Collected below are the band gap, effective electron mass and effective hole mass of 6 crystals that contain aluminium, obtained from r2SCAN calculations carried out with GPAW. The structures used here are those obtained from a preceding relaxation with r2SCAN+D3(BJ).

```json
[
  {"crystal": "Al5Ga3Te3Se3S2 (Pm)", "band gap (eV)": 1.311, "electron mass (mₑ)": 0.5, "hole mass (mₑ)": 0.3},
  {"crystal": "Al7GaTe3Se3S2 (Pm)", "band gap (eV)": 1.355, "electron mass (mₑ)": 0.6, "hole mass (mₑ)": 0.3},
  {"crystal": "Al2TeSe (P3m1)", "band gap (eV)": 1.350, "electron mass (mₑ)": 0.7, "hole mass (mₑ)": 0.4},
  {"crystal": "AlTe (C2/m)", "band gap (eV)": 1.793, "electron mass (mₑ)": 0.4, "hole mass (mₑ)": 0.5},
  {"crystal": "Al2Ga6TeSe7 (P3m1)", "band gap (eV)": 0.861, "electron mass (mₑ)": 0.5, "hole mass (mₑ)": 0.3},
  {"crystal": "Al8Te3Se3S2 (Pm)", "band gap (eV)": 1.268, "electron mass (mₑ)": 0.6, "hole mass (mₑ)": 0.3}
]
```

No crystal in the table exceeds AlTe in band gap (1.793 eV), and none falls below Al2Ga6TeSe7 (0.861 eV). Crystals with a larger band gap tend to have a larger effective hole mass as well. A comparison of Al7GaTe3Se3S2 with Al2TeSe runs the other way. With 1.355 eV against 1.350 eV, the band gap of Al7GaTe3Se3S2 is larger, while its effective hole mass, 0.3 mₑ against 0.4 mₑ, is smaller. Splitting the table, one finds a mean band gap of 1.176 eV among the 3 crystals that contain gallium and of 1.470 eV among the others. Between Al7GaTe3Se3S2 and Al2TeSe, the band gap hardly differs (1.355 eV compared with 1.350 eV), while the effective hole mass differs markedly (0.3 mₑ compared with 0.4 mₑ).